This table gives calculated volume per atom, formation energy and density of 10 crystals of two elements. The calculations were done with PBE+D3 in CP2K.

```
crystal    structure  volume per atom (Å³)  formation energy (eV/atom)  density (g/cm³)
AlH3           Fd-3m                  11.4                     -0.0219             1.10
CaH2        fluorite                  12.6                     -0.4750             1.86
SiC      zinc blende                  10.4                     -0.2655             3.21
SiC3            P3m1                   8.1                      0.3962             3.29
MgSn3       P6_3/mmc                  26.0                     -0.0480             6.07
Te3Se5         Pm-3m                  26.1                      0.0872             6.19
In3Sn          Fm-3m                  27.3                      0.0101             7.04
CaHg       CsCl type                  26.3                     -0.5666             7.60
BaHg       CsCl type                  35.6                     -0.5077             7.88
Sn2Pb             P2                  30.2                      0.0716             8.16
```

No crystal in the table exceeds the density of Sn2Pb, 8.16 g/cm³, and none falls below that of AlH3, 1.10 g/cm³. In general, the volume per atom increases with the density, though not in every case.

Compare SiC3 and AlH3. With 3.29 g/cm³, the density of SiC3 is higher than the 1.10 g/cm³ of AlH3, yet its volume per atom, 8.1 Å³, is smaller than 11.4 Å³. For each crystal, density is mean atomic mass divided by volume per atom. The mass is taken in u and the volume in Å³, and a factor of 1.6605 converts to g/cm³. Averaged over the 3 crystals that contain tin, the density is 7.09 g/cm³. For the remaining crystals it is 4.45 g/cm³.